Crystals that contain gold, with calculated density of states near the Fermi level and Fermi velocity

Calculations with r2SCAN+rVV10 in VASP gave the density of states near the Fermi level and Fermi velocity shown here. The table contains 7 crystals that contain gold.

\begin{tabular}{lrr}
\hline
crystal & DOS within 0.2 eV of the Fermi level (states/eV per atom) & mean Fermi velocity (×10⁵ m/s) \\
\hline
ZrAu2 (I4/mmm) & 0.54 & 2.6 \\
AuS2 (Fmmm) & 0.94 & 3.2 \\
AuPt2 (I4/mmm) & 1.20 & 3.7 \\
InCuAu2 (P4/mmm) & 0.27 & 12.5 \\
MgAu (CsCl type) & 0.26 & 13.7 \\
Zn2AgAu (Heusler) & 0.23 & 14.9 \\
Cd2AgAu (Heusler) & 0.24 & 15.1 \\
\hline
\end{tabular}

- As a rule, a higher density of states near the Fermi level comes with a lower Fermi velocity. The trend is clear but not strict.
- AuPt2 and ZrAu2 form an exception. The density of states near the Fermi level of AuPt2 is 1.20 states/eV per atom, against 0.54 states/eV per atom for ZrAu2. The Fermi velocity of AuPt2 is 3.7 ×10⁵ m/s, which is higher than the 2.6 ×10⁵ m/s of ZrAu2.
- The largest value of the density of states near the Fermi level is 1.20 states/eV per atom, for AuPt2. The smallest is 0.23 states/eV per atom, for Zn2AgAu.